Here we collect the band gaps of 11 crystals that contain selenium. The values come from calculations with SCAN, run in VASP 6.6.1. All structures were first relaxed with PBE+D3(BJ). The calculations here used those structures. The mean atomic mass is not a calculated result. It follows from the formula.

```
crystal,structure,mean atomic mass (u),band gap (eV)
Na2Al2Se3S,P3m1,46.11,0.27
TaMoSeS3,P-6m2,75.34,0.00
TaSn2Se2S4,P-3m1,78.28,0.00
Sn4Se5S3,Cm,80.49,0.87
TiMo3Se8,Pmm2,80.62,0.00
NbMo3Se8,Pmm2,84.38,0.00
GaInSe2,R3m,85.62,0.62
WMoSe3S,P3m1,91.46,0.83
Mo4Te3Se5,P3m1,96.79,0.49
WMoTeSe3,P3m1,107.38,0.76
SnTeSe,P3m1,108.43,0.00
```

In this set, the mean atomic mass does not follow the band gap in any clear way.